Listed here are electron affinity, minimum direct gap and surface energy for 10 films with (100) faces. The values were obtained from calculations with PBE in GPAW.

| crystal | crystal structure | film | electron affinity (eV) | minimum direct gap (eV) | surface energy (J/m²) |
|---|---|---|---|---|---|
| Ti2O3(100) | Pnma | 3.9 Å | 4.00 | 0.6 | 0.94 |
| In2AsP(100) | Pmn2_1 | 8.6 Å | 4.06 | 1.0 | 0.50 |
| AlIn4P5(100) | I-4 | 18.5 Å | 3.39 | 1.1 | 0.89 |
| Na3PSe4(100) | P-42_1c | 11.1 Å | 3.92 | 1.5 | 0.21 |
| Cd3Br4F2(100) | I4/mmm | 12.2 Å | 5.22 | 1.8 | 0.10 |
| InBiO3(100) | Pnma | 6.1 Å | 3.77 | 1.9 | 0.56 |
| MgSiO3(100) | C2/m | 5.2 Å | 3.53 | 2.9 | 0.86 |
| SrCaH4(100) | Pmn2_1 | 5.6 Å | 1.18 | 3.3 | 0.57 |
| BaSrZrHfO6(100) | I-4 | 11.7 Å | 2.11 | 3.7 | 1.09 |
| BaHCl(100) | P4/nmm | 8.8 Å | 1.29 | 3.8 | 0.39 |

Where the electron affinity is larger, the minimum direct gap is usually smaller. An exception is seen for Cd3Br4F2(100) and Ti2O3(100): Cd3Br4F2(100) has the larger electron affinity of the two (5.22 eV against 4.00 eV), yet its minimum direct gap is larger (1.8 eV against 0.6 eV). Cd3Br4F2(100) shows the largest electron affinity of the table and SrCaH4(100) the smallest.